# The longitudinal speed of sound, Poisson's ratio and shear modulus of crystals of space group Pm-3m

Using VASP and PBEsol, we calculated the longitudinal speed of sound, Poisson's ratio and shear modulus for 10 crystals of space group Pm-3m, and the table shows the results.

| crystal | longitudinal speed of sound (km/s) | Poisson's ratio | shear modulus (GPa) |
|---|---|---|---|
| ScPb3Se4 | 3.43 | 0.32 | 24.08 |
| La3YSe4 | 4.40 | 0.31 | 34.23 |
| Na8Se3O | 4.15 | 0.29 | 13.48 |
| CdPb3Te4 | 3.11 | 0.28 | 24.00 |
| K4ClF3 | 4.45 | 0.27 | 14.38 |
| Pb4TeSe3 | 3.26 | 0.27 | 28.31 |
| NdB6 | 7.99 | 0.22 | 114.13 |
| K3NaH4 | 4.71 | 0.20 | 12.37 |
| Sc3AlN | 8.28 | 0.19 | 91.87 |
| Al4PN3 | 10.54 | 0.18 | 157.77 |

Of all the crystals here, Al4PN3 has the highest longitudinal speed of sound (10.54 km/s) and CdPb3Te4 the lowest (3.11 km/s). The longitudinal speed of sound generally moves against the Poisson's ratio. Crystals with a higher Poisson's ratio mostly show a lower longitudinal speed of sound, even if not all of them do.

The trend does not hold for La3YSe4 and Pb4TeSe3. With 0.31 against 0.27, La3YSe4 is the one whose Poisson's ratio is higher, but its longitudinal speed of sound is higher (4.40 km/s against 3.26 km/s). Averaged over the 3 crystals that contain lead, the longitudinal speed of sound is 3.27 km/s. Averaged over all the others, it is 6.36 km/s.